Calculated effective electron mass, formation energy and effective hole mass are given here for 10 crystals of space group P1. The method is PBEsol, and the program is GPAW 26.7.0.

\begin{tabular}{lrrr}
\hline
crystal & electron mass (mₑ) & formation energy (eV/atom) & hole mass (mₑ) \\
\hline
Mg3ZnCd4O8 & 0.170 & -1.66 & 0.53 \\
Ba3SrSn4O8 & 0.672 & -2.06 & 0.84 \\
Ga2TeSe2 & 0.131 & -0.46 & 0.26 \\
HfSiGe2N4O2 & 0.443 & -1.18 & 3.50 \\
Cu4SiGeS6 & 0.150 & -0.43 & 0.36 \\
Ge2SnS4O2 & 0.359 & -0.67 & 0.95 \\
MgZnCd2Te2S2 & 0.122 & -0.66 & 0.28 \\
Li4Al2Ga2Te5Se3 & 0.482 & -0.75 & 0.42 \\
SiGe2CN4O2 & 0.580 & -0.68 & 1.56 \\
Zn4Te2SeS & 0.105 & -0.53 & 0.21 \\
\hline
\end{tabular}

The formation energy ranges from −2.06 eV/atom for Ba3SrSn4O8 to −0.43 eV/atom for Cu4SiGeS6. A higher formation energy mostly goes with a smaller effective electron mass. This is a tendency, not a strict rule. One exception is SiGe2CN4O2. Its formation energy of −0.68 eV/atom exceeds the −1.66 eV/atom of Mg3ZnCd4O8. Its effective electron mass, 0.580 mₑ, is nevertheless larger than the 0.170 mₑ of Mg3ZnCd4O8. Cu4SiGeS6 and MgZnCd2Te2S2 form another exception. Cu4SiGeS6 has the higher formation energy of the two, at −0.43 eV/atom against −0.66 eV/atom. Its effective electron mass, however, is larger than that of MgZnCd2Te2S2, at 0.150 mₑ against 0.122 mₑ. For Ge2SnS4O2 the formation energy is −0.67 eV/atom, close to the −0.66 eV/atom of MgZnCd2Te2S2. The effective electron mass of Ge2SnS4O2, 0.359 mₑ, differs clearly from the 0.122 mₑ of MgZnCd2Te2S2.